Elastic constant C44 and transverse speed of sound in crystals that contain tin

Below are 10 crystals that contain tin. For each, the table gives elastic constant C44 and transverse speed of sound, calculated with MACE-MPA-0 in MACE.

\begin{tabular}{lrr}
\hline
crystal & C44 (GPa) & transverse speed of sound (km/s) \\
\hline
AuPdSn2 (P-31m) & 27 & 1.45 \\
CdSnPb2Se4 (R3m) & 22 & 1.53 \\
InNiSn (I4/mmm) & 13 & 1.68 \\
GdAuSn (half-Heusler) & 39 & 1.90 \\
TaSnC2 (P-4m2) & 39 & 2.03 \\
Cu2ZnSnS4 (I-42m) & 38 & 2.39 \\
SnS2 (Fd-3m) & 34 & 2.49 \\
Sr3SnO (Pm-3m) & 42 & 2.77 \\
HfCd2SnO6 (P4/m) & 64 & 3.06 \\
Zr2Hf2SnO10 (R-3m) & 167 & 3.41 \\
\hline
\end{tabular}

Transverse speed of sound and elastic constant C44 tend to move together. Where the transverse speed of sound is higher, the elastic constant C44 is mostly higher. One exception is SnS2 compared with GdAuSn. The transverse speed of sound of SnS2 is higher (2.49 km/s against 1.90 km/s). Its elastic constant C44, 34 GPa, is still lower than the 39 GPa of GdAuSn. Group the crystals by whether they contain oxygen. There are 3 that do, with a mean elastic constant C44 of 91 GPa. The others have a mean of 30 GPa. Elastic constant C44 spans from 13 GPa for InNiSn to 167 GPa for Zr2Hf2SnO10. So Zr2Hf2SnO10 has the highest elastic constant C44 and InNiSn the lowest elastic constant C44.